**Calculated defect formation energy and maximum gap near the Fermi level for germanium vacancies in crystals that contain sulfur**

The table below lists the defect formation energy and maximum gap near the Fermi level of 8 germanium vacancies in crystals that contain sulfur, which I calculated with PBE in VASP 6.6.1.

```
crystal    crystal structure                                                      defect  defect formation energy (eV)  max. gap near the Fermi level (eV)
GeS2                       –                         Ge vacancy, sheet, cell of 35 atoms                         3.845                               0.646
GeS                        –                         Ge vacancy, sheet, cell of 31 atoms                         1.651                               1.488
Ge2SeS                     –  Ge vacancy (next to 2 S and 1 Se), sheet, cell of 31 atoms                         1.046                               1.186
MgGeSeS                  R3m                                Ge vacancy, cell of 27 atoms                         0.717                               1.288
Ge2TeS                    Cm                  Ge vacancy (6-fold site), cell of 35 atoms                         0.676                               0.740
Ge4TeSe2S                R3m                  Ge vacancy (site 4 of 4), cell of 31 atoms                         0.550                               0.593
Ge3SnSe3S                R3m         Ge vacancy (next to 3 S and 3 Se), cell of 31 atoms                         0.542                               0.311
Ge4SnTe4S                 Cm                 Ge vacancy (next to 3 Te), cell of 29 atoms                         0.403                               0.597
```

The Ge vacancy in GeS2 had the highest defect formation energy in the table (3.845 eV), and the Ge vacancy in Ge4SnTe4S had the lowest defect formation energy (0.403 eV). There was a general tendency for a higher defect formation energy to go with a larger maximum gap near the Fermi level. One exception was the Ge vacancy in GeS2: its defect formation energy was higher than that of the Ge vacancy in MgGeSeS (3.845 eV against 0.717 eV), yet its maximum gap near the Fermi level was smaller (0.646 eV against 1.288 eV). These were neutral defects, and the energies assumed atoms exchanged with the pure elements.